The following table presents the formation energy and mean nearest-neighbour distance of 20 crystals that contain mercury, as calculated with MACE-MPA-0 using MACE 0.3.16.

```
crystal,structure,formation energy (eV/atom),mean nearest-neighbour distance (Å)
SrHgO2,Pnma,-1.65,2.33
CdHgC2O6,R-3,-1.31,1.51
HgSbTe2,P-6m2,0.01,3.06
Hg2GePbO6,R-3,-0.92,2.04
MnHgS2,P3m1,-0.33,2.50
Cd2HgTe3,C222,-0.39,2.88
HgS,NiAs type,0.12,2.80
Hg4TeSe2S,P3m1,-0.17,2.70
MgHg4S5,R3m,-0.39,2.56
Ca2Hg2TeC,P-6,-0.03,2.83
Mg5HgO6,P2/m,-2.33,2.13
Ti2HgO2,P4mm,-1.78,2.23
MgHg3S4,Pm,-0.45,2.54
HgPt2Se3,P-3m1,-0.35,2.56
BaSr2Ca3Hg4,Pm,-0.44,3.32
Zn2CdHg3Se3S3,P31m,-0.43,2.49
Li4Mg3Hg,Im-3m,-0.15,2.93
HgPbSe2,P-4m2,-0.28,2.82
Zn2CdHg2Te5,Imm2,-0.36,2.75
MgHg3SO3,P3m1,-0.65,2.20
```

- Of all the entries, HgS shows the highest formation energy (0.12 eV/atom), while Mg5HgO6 shows the lowest formation energy (-2.33 eV/atom).
- As a rule, though with some deviations, the crystals whose mean nearest-neighbour distance is larger are also those whose formation energy is higher.
- One deviation concerns BaSr2Ca3Hg4 and Hg4TeSe2S. The mean nearest-neighbour distance is larger for BaSr2Ca3Hg4, at 3.32 Å against 2.70 Å, but the formation energy of BaSr2Ca3Hg4, -0.44 eV/atom, is lower than that of Hg4TeSe2S, -0.17 eV/atom.